### Maximum shift of a host atom, defect formation energy and maximum atomic spin moment of nitrogen interstitials in crystals that contain nitrogen

We consider 12 nitrogen interstitials in crystals that contain nitrogen. Their maximum shift of a host atom, defect formation energy and maximum atomic spin moment were calculated at the PBE level with VASP and are listed in the table.

\begin{tabular}{lrrrrr}
\hline
crystal & crystal structure & defect & max. shift of a host atom (Å) & defect formation energy (eV) & max. spin moment of an atom (μB) \\
\hline
Ti5SiN8 & I-4 & N interstitial, cell of 29 atoms & 0.8 & 1.935 & 0.201 \\
ScAlGaN3 & P3m1 & N interstitial, cell of 37 atoms & 0.7 & 2.544 & 0.388 \\
YSc2InN4 & I-4m2 & N interstitial, cell of 33 atoms & 0.7 & 2.593 & 0.229 \\
SiGe2Sn3N8 & Imm2 & N interstitial, cell of 29 atoms & 0.5 & 2.992 & 0.359 \\
LiZnN & half-Heusler & N interstitial, cell of 49 atoms & 0.7 & 3.107 & 0.319 \\
Al2GaInN4 & Pm & N interstitial, cell of 33 atoms & 0.8 & 3.235 & 0.433 \\
Sc4InN5 & Immm & N interstitial, cell of 31 atoms & 0.6 & 3.519 & 0.218 \\
Al2Ga3InN6 & Cm & N interstitial, cell of 25 atoms & 0.6 & 3.901 & 0.400 \\
AlN & wurtzite & N interstitial, cell of 49 atoms & 0.6 & 4.736 & 0.378 \\
GaN & zinc blende & N interstitial, cell of 33 atoms & 0.6 & 4.812 & 0.359 \\
Al4GaN5 & C2/m & N interstitial, cell of 31 atoms & 0.6 & 4.841 & 0.212 \\
Si3N4 & P31c & N interstitial, cell of 29 atoms & 0.4 & 6.988 & 0.345 \\
\hline
\end{tabular}

The defect formation energy and the maximum shift of a host atom broadly move in opposite directions: a higher defect formation energy usually goes with a smaller maximum shift of a host atom. The N interstitial in Sc4InN5 runs against this trend. Its defect formation energy is higher than that of the N interstitial in SiGe2Sn3N8 (3.519 eV against 2.992 eV), yet its maximum shift of a host atom is larger (0.6 Å against 0.5 Å). The values of the defect formation energy span a range between the N interstitial in Ti5SiN8, at 1.935 eV, and the N interstitial in Si3N4, at 6.988 eV.